I computed the lattice parameter a, density and transverse speed of sound of 6 crystals with the antifluorite structure that contain sulfur at the PBEsol level with VASP 6.6.1, and the table below summarizes the values.

| crystal | a (Å) | density (g/cm³) | transverse speed of sound (km/s) |
|---|---|---|---|
| Ag2S | 6.087 | 7.296 | 1.2 |
| Cu2S | 5.478 | 6.432 | 2.0 |
| Rb2S | 7.679 | 2.978 | 1.6 |
| Na2S | 6.506 | 1.882 | 3.1 |
| K2S | 7.343 | 1.849 | 2.3 |
| Li2S | 5.655 | 1.688 | 4.5 |

Crystals with a higher density tend to have a lower transverse speed of sound, although the trend is not without exceptions. The tendency does not hold for Cu2S and Rb2S. The density of Cu2S is higher (6.432 g/cm³, against 2.978 g/cm³ for Rb2S). Its transverse speed of sound is higher (2.0 km/s, against 1.6 km/s). For the series Li2S 4.5 km/s, Na2S 3.1 km/s, K2S 2.3 km/s, Rb2S 1.6 km/s, in which a single element moves down its group, I find a transverse speed of sound that decreases at each step. Of the crystals in the table, Li2S has the highest transverse speed of sound (4.5 km/s) and Ag2S the lowest (1.2 km/s).